**Calculated elastic constant C12 and density of crystals of two elements**

We report here the elastic constant C12 and density of 9 crystals of two elements, each calculated with AM05 in VASP.

| crystal | structure | C12 (GPa) | density (g/cm³) |
|---|---|---|---|
| ScPt3 | Cu3Au type | 173.50 | 17.033 |
| Mg2Ge | antifluorite | 23.01 | 3.104 |
| NaBr | CsCl type | 0.40 | 3.371 |
| YAs | rock salt | 23.46 | 5.718 |
| NaCu2 | cubic Laves | 45.19 | 5.473 |
| SrS | rock salt | 18.34 | 3.674 |
| In2Ir | P4/mmm | 53.54 | 11.705 |
| CdS | wurtzite | 49.30 | 4.787 |
| Rb2O | antifluorite | 7.26 | 3.993 |

At 17.033 g/cm³, the density of ScPt3 is the highest in the table. That of Mg2Ge, 3.104 g/cm³, is the lowest. There is a clear tendency for the elastic constant C12 to be higher in crystals whose density is higher. One departure from this trend involves YAs and CdS: although the density of YAs is higher (5.718 g/cm³ versus 4.787 g/cm³), its elastic constant C12, 23.46 GPa, is lower than that of CdS, 49.30 GPa.